Table of band gap and mean nearest-neighbour distance for films that contain antimony

This table contains band gap and mean nearest-neighbour distance of 13 films that contain antimony, computed at the PBE level with VASP 6.6.1.

| crystal | crystal structure | film | band gap (eV) | mean nearest-neighbour distance (Å) |
|---|---|---|---|---|
| In3Sb(111) | – | 9 Å, Sb at the surface | 0.0 | 3.070 |
| Ga2Ni3Sb2(001) | C2/m | 10.3 Å | 0.0 | 2.429 |
| PtSb(11-20) | NiAs type | 4.2 Å | 0.0 | 2.661 |
| LaYSb2(11-20) | R-3m | 6.8 Å | 0.0 | 3.096 |
| CuAuSb2(10-10) | – | 11 Å, Sb at the surface | 0.0 | 2.679 |
| Li2Au2SnSb(10-10) | – | 8 Å, Sb at the surface | 0.0 | 2.767 |
| CdNiSb4(001) | P2_1/c | 6.6 Å | 0.0 | 2.592 |
| PtSb2(10-10) | P-3m1 | 10.4 Å | 0.0 | 2.652 |
| Cu2Sb(001) | P4/nmm | 6.2 Å | 0.0 | 2.625 |
| GaIn2SbAs2(010) | Imm2 | 19.6 Å | 0.2 | 2.592 |
| AlIn4SbP4(010) | Cm | 8.4 Å | 1.3 | 2.513 |
| Al2InSb2As(11-20) | P3m1 | 4.4 Å | 1.5 | 2.583 |
| BiSbO4(010) | Cmmm | 7.4 Å | 1.6 | 2.063 |

In general, the band gap is smaller where the mean nearest-neighbour distance is larger. Not all crystals follow this pattern. For GaIn2SbAs2(010), the mean nearest-neighbour distance is 2.592 Å and thus larger than the 2.429 Å of Ga2Ni3Sb2(001), while the band gap of GaIn2SbAs2(010) (0.2 eV) is larger than that of Ga2Ni3Sb2(001) (0.0 eV).

The mean nearest-neighbour distance ranges from 2.063 Å for BiSbO4(010) to 3.096 Å for LaYSb2(11-20). Although the mean nearest-neighbour distance is almost equal for GaIn2SbAs2(010) (2.592 Å) and Al2InSb2As(11-20) (2.583 Å), the band gap differs clearly, at 0.2 eV against 1.5 eV.